### Films with (001) faces: electron affinity, band gap and ionisation energy from calculation

For 11 films with (001) faces, the electron affinity, band gap and ionisation energy were computed with HSE06@PBE in GPAW, and the results appear in the table. The calculations started from structures that had already been relaxed with PBE.

```
crystal       crystal structure                     film  electron affinity (eV)  band gap (eV)  ionisation energy (eV)
PbTe(001)             rock salt                    6.6 Å                     3.1           1.67                   4.818
ZnSb(001)                  Pbca                   12.3 Å                     4.2           0.68                   4.843
MgZnS2(001)                   –  10 Å, Zn at the surface                     5.1           1.20                   6.316
LiInO2(001)            I4_1/amd                    4.8 Å                     4.5           2.06                   6.534
PbSeO3(001)              P2_1/m                   19.2 Å                     2.4           4.18                   6.597
Na4SnS4(001)            P-42_1c                    7.0 Å                     3.6           3.03                   6.645
HfO2(001)                rutile                   14.6 Å                     1.6           5.20                   6.839
ZrO2(001)              I4_1/amd                    5.4 Å                     1.6           5.50                   7.125
LuTaO4(001)                P2/c                    7.9 Å                     2.6           4.96                   7.591
SnO2(001)                  Pbcn                    7.9 Å                     6.7           1.93                   8.625
HfGeO4(001)              I4_1/a                    7.9 Å                     3.7           5.18                   8.854
```

At one end of the range was ZrO2(001), with a band gap of 5.50 eV. At the other was ZnSb(001), with 0.68 eV. The electron affinity and the band gap tended to move in opposite directions in this table.

A counterexample came from SnO2(001) and ZnSb(001): with 6.7 eV the electron affinity of SnO2(001) was larger than the 4.2 eV of ZnSb(001), but its band gap of 1.93 eV was larger than 0.68 eV. The expected order also failed to hold for LiInO2(001) and PbTe(001). It was LiInO2(001) that had the larger electron affinity, 4.5 eV against 3.1 eV, but the band gap of LiInO2(001) was larger, 2.06 eV against 1.67 eV for PbTe(001). The mean band gap was 4.14 eV for the 7 crystals that contain oxygen and 1.65 eV for the remainder.